Table of effective electron mass, density and minimum direct gap for crystals that contain zinc

The table lists 14 crystals that contain zinc together with their effective electron mass, density and minimum direct gap, as calculated with PBEsol in VASP.

```
crystal	electron mass (mₑ)	density (g/cm³)	minimum direct gap (eV)
CdZnS2 (R3m)	0.14	4.58	1.3
ZnGa6SiN8 (P-42m)	0.19	5.82	1.7
Zn7Se2S5 (R3m)	0.14	4.57	1.4
Mg3ZnSi2O8 (Pmc2_1)	0.39	3.67	4.1
Mg3Zn2CdSe6 (P3m1)	0.12	4.34	1.2
Mg4ZnO5 (I4/m)	0.32	4.28	3.8
ZnSiO3 (R3c)	0.32	5.57	3.7
Mg2Zn3BeTe6 (P3m1)	0.12	4.92	1.5
Ca2MgZnI2N2 (Cmm2)	0.29	3.87	0.6
MgZn3Te2Se2 (Pm)	0.10	5.03	1.0
NaZn2TlF6 (Pmm2)	0.62	5.85	4.3
MgZn4Hg3S8 (Pm)	0.11	5.43	0.7
MgZnS2 (Cm)	0.22	3.06	2.7
Zn3Pb5O8 (Imm2)	0.51	7.47	1.6
```

The effective electron mass and the density don't seem to be connected in any clear way here. Averaged over the 8 crystals that contain magnesium, the density is 4.33 g/cm³. The other crystals average 5.64 g/cm³. Zn3Pb5O8 comes out on top for density with 7.47 g/cm³, while MgZnS2 sits at the bottom with 3.06 g/cm³.